# Crystals that contain selenium: mean nearest-neighbour distances

For 8 crystals that contain selenium we tabulate the mean nearest-neighbour distances. These are computed results, obtained with PET-MAD-S 1.6+D3(BJ) using UPET 0.3.1. The mean atomic mass in the table is not a calculated result. It follows directly from the chemical formula.

| crystal | structure | mean atomic mass (u) | mean nearest-neighbour distance (Å) |
|---|---|---|---|
| Bi4Te5Se | R3m | 155.29 | 3.053 |
| Cd5TeSe4 | I-4m2 | 100.55 | 2.664 |
| GeSn3Se8 | P-3m1 | 88.38 | 2.645 |
| CdSe | zinc blende | 95.69 | 2.641 |
| Zn4Te3Se | R3m | 90.41 | 2.556 |
| Mg3TeSeS | P3m1 | 51.92 | 2.538 |
| Ga4TeSe3 | P2/m | 80.43 | 2.470 |
| Zn2SeS | P-4m2 | 60.45 | 2.363 |

As a general trend, a crystal with a higher mean atomic mass tends to have a larger mean nearest-neighbour distance too. The trend does not hold for CdSe and GeSn3Se8. Although the mean atomic mass of CdSe is higher (95.69 u against 88.38 u), its mean nearest-neighbour distance of 2.641 Å is smaller than the 2.645 Å of GeSn3Se8.